On the maximum zone-centre phonon frequency without LO shift, density and volume per atom of crystals that contain ruthenium

We calculated the maximum zone-centre phonon frequency without LO shift, density and volume per atom of 16 crystals that contain ruthenium with MACE-MPA-0 in MACE. The table reports the results. No calculation enters the mean atomic mass. It is derived from the formula of each crystal.

| crystal | structure | max. phonon at Γ, no LO shift (cm⁻¹) | density (g/cm³) | volume per atom (Å³) | mean atomic mass (u) |
|---|---|---|---|---|---|
| Ni4Ru4Si5Ge3 | Pm | 368 | 7.62 | 13.58 | 62.3 |
| SrCaTiRuO6 | P4mm | 705 | 5.08 | 12.19 | 37.3 |
| AlRhRu | P3m1 | 338 | 9.09 | 14.07 | 77.0 |
| Ru4GeSn | P-6m2 | 259 | 10.96 | 15.05 | 99.3 |
| VRuGe2 | Heusler | 139 | 8.70 | 14.19 | 74.3 |
| TiTaCuRu | F-43m | 211 | 10.78 | 15.16 | 98.4 |
| Co2CuRu | P-6m2 | 231 | 9.72 | 12.07 | 70.6 |
| HfRuSn2O6 | P4/mmm | 701 | 7.51 | 13.55 | 61.3 |
| Pd2IrRuGe2 | P4/nmm | 245 | 11.43 | 15.78 | 108.6 |
| Sc2Ru2AsP | P-6 | 286 | 6.96 | 15.82 | 66.3 |
| Hf2VRu | P4/mmm | 189 | 12.01 | 17.59 | 127.2 |
| PdIrRuSi6 | P3m1 | 324 | 6.66 | 15.75 | 63.1 |
| TiTaNbRu3 | P4mm | 267 | 11.09 | 15.60 | 104.2 |
| CoRu7 | P4/mmm | 177 | 11.66 | 13.64 | 95.8 |
| SrTiRuPbO6 | P4mm | 647 | 7.13 | 12.57 | 54.0 |
| La2VRuO6 | P4/mmm | 639 | 6.98 | 12.52 | 52.6 |

At 17.59 Å³, the volume per atom of Hf2VRu is the largest in the table. At the other end stands Co2CuRu, with 12.07 Å³. On the whole, the crystals with the higher mean atomic mass are also those with the larger volume per atom.

Compare Ru4GeSn with Sc2Ru2AsP. The mean atomic mass is 99.3 u for Ru4GeSn and 66.3 u for Sc2Ru2AsP. The volume per atom, however, is 15.05 Å³ for Ru4GeSn and 15.82 Å³ for Sc2Ru2AsP, so it is smaller for Ru4GeSn. A further exception appears when CoRu7 is compared with PdIrRuSi6. Here CoRu7 shows the higher mean atomic mass (95.8 u against 63.1 u). Yet its volume per atom of 13.64 Å³ is smaller than the 15.75 Å³ found for PdIrRuSi6. The 4 crystals that contain oxygen have a mean volume per atom of 12.71 Å³. The others average 14.86 Å³.

Such calculations cannot establish that all of these crystals can be made. Some of them have only been described on paper.